For 14 crystals that contain vanadium, the net spin moments per atom were calculated with LAK using VASP, and the results are given below. The crystal structures were relaxed beforehand with PBEsol. The mean atomic mass is taken from the formula rather than from the calculations.

```
crystal            mean atomic mass (u)  net moment per atom (μB)
HfV (WC type)                    114.72                     0.683
EuVSe4 (I4_1/amd)                 86.46                     1.000
Cs2VPbCl6 (Fm-3m)                 73.67                     0.300
TiNbV2Se8 (Cmm2)                  72.87                     0.247
HfVO4 (P2_1/c)                    48.90                     0.167
VMoSn2O8 (Imm2)                   42.69                     0.250
NbV2WO8 (Cmm2)                    42.22                     0.252
HfV3O8 (Pm)                       38.28                     0.250
HfV3O8 (P2/m)                     38.28                     0.250
HfTi2VO8 (Cmm2)                   37.76                     0.083
V3MoO8 (Immm)                     31.40                     0.417
VFeO4 (Cmmm)                      28.46                     0.346
TiVO4 (P2_1/c)                    27.13                     0.167
VF3 (R-3c)                        26.98                     0.500
```

The net spin moment per atom is largest for EuVSe4 (1.000 μB) and smallest for HfTi2VO8 (0.083 μB). Here the net spin moment per atom shows no consistent relation to the mean atomic mass. Splitting the table gives a mean net spin moment per atom of 0.242 μB for the 9 crystals that contain oxygen and 0.546 μB for all others.